Calculated volume per atom, elastic constant C33 and Debye temperature of crystals that contain gallium

The volume per atom, elastic constant C33 and Debye temperature shown below were not measured but calculated, with PET-OMAD-S in UPET, for 11 crystals that contain gallium. We should add that calculations alone do not show whether all of these crystals can be made. Several of them are so far purely theoretical.

| crystal | volume per atom (Å³) | C33 (GPa) | elastic Debye temperature (K) |
|---|---|---|---|
| Al2GaN3 (P-3m1) | 8.7 | 617.5 | 929.6 |
| ScGaInN3 (P-3m1) | 11.0 | 379.5 | 577.9 |
| GaAl3N4 (P-4m2) | 10.7 | 274.7 | 788.9 |
| TiGa2Ag (P4/mmm) | 15.6 | 141.0 | 309.6 |
| GaIn4SbAs4 (R3m) | 28.3 | 100.2 | 235.6 |
| AlGa2SbAs2 (I-4m2) | 24.6 | 84.7 | 294.9 |
| GaBi (wurtzite) | 31.6 | 75.4 | 161.1 |
| AlGa5Bi6 (P3m1) | 31.7 | 74.0 | 165.5 |
| GaInSe2 (R-3m) | 22.5 | 71.3 | 214.3 |
| CaZnGaPt (R3m) | 20.2 | 66.0 | 228.4 |
| GaIn4Sb5 (I-4m2) | 33.4 | 60.3 | 193.5 |

Reading down the column, we find that the Debye temperature is highest for Al2GaN3, at 929.6 K, and lowest for GaBi, at 161.1 K. There is a clear inverse trend between the volume per atom and the Debye temperature. On the whole, the crystals with a larger volume per atom show a lower Debye temperature. An exception can be found in GaIn4SbAs4 and GaInSe2. With 28.3 Å³, GaIn4SbAs4 has a larger volume per atom than GaInSe2 with 22.5 Å³, yet its Debye temperature (235.6 K) is higher than the Debye temperature of GaInSe2 (214.3 K). A second exception comes from AlGa2SbAs2 and CaZnGaPt. Of the two, AlGa2SbAs2 has the larger volume per atom, 24.6 Å³ against 20.2 Å³, yet its Debye temperature of 294.9 K is higher than the 228.4 K of CaZnGaPt. Among the crystals listed, 3 contain nitrogen. Their Debye temperature averages 765.5 K, compared with 225.4 K for the others.